Each row is one of 8 crystals that contain carbon. The columns give the band gap and effective electron mass. These were calculated in CP2K with LDA. The structures come from an earlier relaxation with HSE06+D3. The band gaps here use LDA. They are usually smaller than measured values.

```
crystal,structure,band gap (eV),electron mass (mₑ)
HgH4C3NCl2,P-1,2.69,2.0
H15C14SO,P-1,0.78,2.4
PbH9C3Cl,P2_1/m,4.09,0.8
H4SeCN2,Pmc2_1,2.85,2.0
H2C5S2N2,P2_1/c,1.79,3.8
H7C11N,P2_1/c,2.18,1.6
TeH27C17,P-1,1.94,1.6
H2C9S2I2N2,P-1,1.43,2.1
```

The effective electron mass ranges from 0.8 mₑ for PbH9C3Cl to 3.8 mₑ for H2C5S2N2. Crystals with a larger effective electron mass mostly have a smaller band gap. Compare HgH4C3NCl2 and TeH27C17. HgH4C3NCl2 has a larger effective electron mass, 2.0 mₑ against 1.6 mₑ. Yet its band gap is larger, 2.69 eV against 1.94 eV. The mean effective electron mass is 2.8 mₑ for the crystals that contain sulfur. There are 3 of them. The mean for all other crystals is 1.6 mₑ.